Crystals that contain niobium: calculated formation energy and mean nearest-neighbour distance

The following table gives calculated formation energy and mean nearest-neighbour distance for 14 crystals that contain niobium. The calculations used PBEsol and were carried out in the unnamed code.

| crystal | structure | formation energy (eV/atom) | mean nearest-neighbour distance (Å) |
|---|---|---|---|
| Ti2NbAl5 | P4/mmm | −0.391 | 2.7633 |
| ScNbRu2 | Heusler | −0.516 | 2.7238 |
| Zr3Hf2NbN6 | P3m1 | −1.765 | 2.2393 |
| NbAu2 | I4/mmm | −0.084 | 2.8164 |
| HfNbW2N4 | P3m1 | −0.804 | 2.1505 |
| HfTaNbC3 | I4mm | −0.782 | 2.2246 |
| TaNbS5 | P1 | −0.759 | 2.3761 |
| NbV3O8 | Cmmm | −2.510 | 1.9306 |
| Nb3Sb | Pm-3n | −0.344 | 2.6956 |
| NbVIr2O8 | Immm | −1.706 | 1.9602 |
| HfTi2NbO8 | Cm | −3.078 | 1.9067 |
| Zr4NbO10 | Immm | −3.249 | 2.1717 |
| Ti6TaNb5Al12 | I4mm | −0.346 | 2.8032 |
| NbAl2SbO8 | Cm | −2.463 | 1.8593 |

The formation energy spans a range from −3.249 eV/atom for Zr4NbO10 up to −0.084 eV/atom for NbAu2. The table shows a positive tendency between mean nearest-neighbour distance and formation energy. A larger mean nearest-neighbour distance mostly comes with a higher formation energy. Zr4NbO10 and NbAl2SbO8 go against this tendency. The mean nearest-neighbour distance of Zr4NbO10 (2.1717 Å) is larger than that of NbAl2SbO8 (1.8593 Å), yet its formation energy (−3.249 eV/atom) is lower than the formation energy of NbAl2SbO8 (−2.463 eV/atom). For the 5 crystals that contain oxygen, the mean formation energy comes to −2.601 eV/atom. For all others it comes to −0.643 eV/atom.